# Crystals that contain bismuth: net spin moments per atom

Below are 6 crystals that contain bismuth. The columns give their net spin moments per atom. These values come from PBEsol calculations in CP2K 2026.2. Unlike the other values, the mean atomic mass is not computed. It comes from the formula alone.

| crystal | structure | net moment per atom (μB) | mean atomic mass (u) |
|---|---|---|---|
| LaFe2BiO6 | R32 | 0.7 | 55.56 |
| ScRuBi2O6 | R3 | 0.1 | 66.00 |
| MnBi | NiAs type | 1.8 | 131.96 |
| BaMn2Bi2 | I4/mmm | 0.0 | 133.03 |
| SrMnBi2 | I4/mmm | 0.0 | 140.13 |
| CrMoBi4 | P2 | 0.0 | 163.98 |

Crystals with a higher mean atomic mass mostly have a smaller net spin moment per atom. This is a tendency, not a strict rule. An exception: MnBi has a mean atomic mass of 131.96 u, above the 55.56 u of LaFe2BiO6. Its net spin moment per atom, 1.8 μB, is larger than the 0.7 μB of LaFe2BiO6. Compare MnBi with BaMn2Bi2. Their mean atomic masses are close, 131.96 u and 133.03 u. Their net spin moments per atom are not, 1.8 μB and 0.0 μB.